The table lists the longitudinal speed of sound, elastic constant C44 and lattice parameter a of 16 crystals of space group P-3m1 that contain tin, calculated with PBE in the unnamed code. The mean atomic mass follows from the formula alone and does not come from the calculations.

| crystal | longitudinal speed of sound (km/s) | C44 (GPa) | a (Å) | mean atomic mass (u) |
|---|---|---|---|---|
| InAuSn2 | 2.6 | 13 | 4.535 | 137.30 |
| SnPb2Te2Se | 3.2 | 40 | 4.525 | 144.55 |
| AuPtSn2 | 3.3 | 30 | 4.289 | 157.37 |
| AgPtSn2 | 3.3 | 33 | 4.260 | 135.09 |
| CuAuSn2 | 3.4 | 35 | 4.310 | 124.48 |
| SnPb2Se3 | 3.4 | 41 | 4.360 | 128.34 |
| Sn3Te2S | 3.7 | 42 | 4.404 | 107.23 |
| CuPtSn2 | 3.7 | 48 | 4.195 | 124.01 |
| Cd2SnSe3 | 3.7 | 27 | 4.142 | 96.74 |
| AuRhSn2 | 3.7 | 43 | 4.206 | 134.32 |
| SnPb2S3 | 3.8 | 43 | 4.212 | 104.88 |
| PdPtSn2 | 3.9 | 53 | 4.164 | 134.73 |
| ZnNiSn2 | 3.9 | 38 | 4.241 | 90.37 |
| NiPtSn2 | 4.1 | 66 | 4.097 | 122.80 |
| Mg2SnSe3 | 4.5 | 37 | 4.024 | 67.37 |
| SnSiO4 | 7.0 | 14 | 5.579 | 35.13 |

There is a tendency for the mean atomic mass to be lower where the longitudinal speed of sound is higher. The tendency does not hold for PdPtSn2 and Sn3Te2S. Although PdPtSn2 has a higher longitudinal speed of sound, 3.9 km/s compared with 3.7 km/s, its mean atomic mass of 134.73 u is higher than the 107.23 u of Sn3Te2S. SnSiO4 shows the highest longitudinal speed of sound, 7.0 km/s. At the other end, InAuSn2 has the lowest longitudinal speed of sound, 2.6 km/s.